### The minimum direct gaps of crystals of space group P3m1

Using Quantum ESPRESSO 7.5 and rev-vdW-DF2, we calculated the minimum direct gaps for 11 crystals of space group P3m1, and the table shows the results. The average atomic mass comes from the chemical formula rather than from the calculations.

| crystal | minimum direct gap (eV) | mean atomic mass (u) |
|---|---|---|
| ScGe2BiS5 | 0.9 | 62.17 |
| Ge3TeSeS | 0.6 | 76.09 |
| YGeSb3Te7 | 0.4 | 118.33 |
| W2TeSe3 | 1.1 | 122.03 |
| Al2Ga2Se3S | 1.2 | 57.80 |
| GaIn3Se4 | 0.2 | 91.26 |
| AlGe2BiS5 | 0.8 | 60.17 |
| InGe2BiS5 | 0.8 | 69.93 |
| GaGe2BiS5 | 0.6 | 64.92 |
| W3MoSe7S | 1.2 | 102.69 |
| Zn2PbTe3 | 1.3 | 120.13 |

Zn2PbTe3 has the largest minimum direct gap in the table, at 1.3 eV, and GaIn3Se4 the smallest, at 0.2 eV. In this set, the minimum direct gap does not follow the mean atomic mass in any obvious way.